### Computed lattice parameter a and product of resistivity and mean free path across crystals of space group P-3m1 that contain palladium

The table lists lattice parameter a and product of resistivity and mean free path for 9 crystals of space group P-3m1 that contain palladium, calculated with r2SCAN in the unnamed code. Unlike the other values, the mean atomic mass follows directly from the formula.

```
crystal,mean atomic mass (u),a (Å),resistivity × mean free path (×10⁻¹⁶ Ω m²)
In2Au2Pd,146,4.56,10.06
In3Pd2,111,4.55,14.88
AuPdSn2,135,4.18,11.47
PdPtSn2,135,4.12,9.99
Pd3Si2,75,4.10,8.12
PdPtTe4,135,4.06,17.57
ZrPdTe4,118,4.02,55.36
HfPdTe4,133,4.01,70.57
TiPdTe4,111,3.95,37.72
```

Across the table, lattice parameters a and products of resistivity and mean free path mostly move in opposite directions. Compare In3Pd2 with Pd3Si2: the lattice parameter a of In3Pd2 is larger at 4.55 Å (against 4.10 Å), but its product of resistivity and mean free path of 14.88 ×10⁻¹⁶ Ω m² is larger than the 8.12 ×10⁻¹⁶ Ω m² of Pd3Si2.